### Crystals that contain sulfur and their calculated minimum direct gaps

Gathered in the table are 9 crystals that contain sulfur, together with their minimum direct gaps as calculated with SIESTA using PBE. The structures had been optimised beforehand with PBE+D3(BJ), a different method from that of the present calculations. Mean atomic masses are included for reference and follow from the formulas rather than from any calculation.

```
crystal	mean atomic mass (u)	minimum direct gap (eV)
MnS2 (P-1)	40	0.30
MoS2 (R3m)	53	1.77
MoS2 (P6_3/mmc)	53	1.72
MoSeS (P-6m2)	69	1.45
PtSnS4 (P2/m)	74	1.04
WS2 (R3m)	83	1.95
W2MoSe2S4 (Cm)	83	1.44
HfPt2S6 (C2/m)	85	1.05
ZrHf3Se5S3 (P3m1)	93	1.11
```

MnS2 has the smallest minimum direct gap in the table, 0.30 eV, whereas that of WS2, 1.95 eV, is the largest. Across the table, the minimum direct gap and the mean atomic mass appear largely unrelated. For the 4 crystals that contain molybdenum, the mean minimum direct gap comes to 1.59 eV, and for the remaining crystals to 1.09 eV.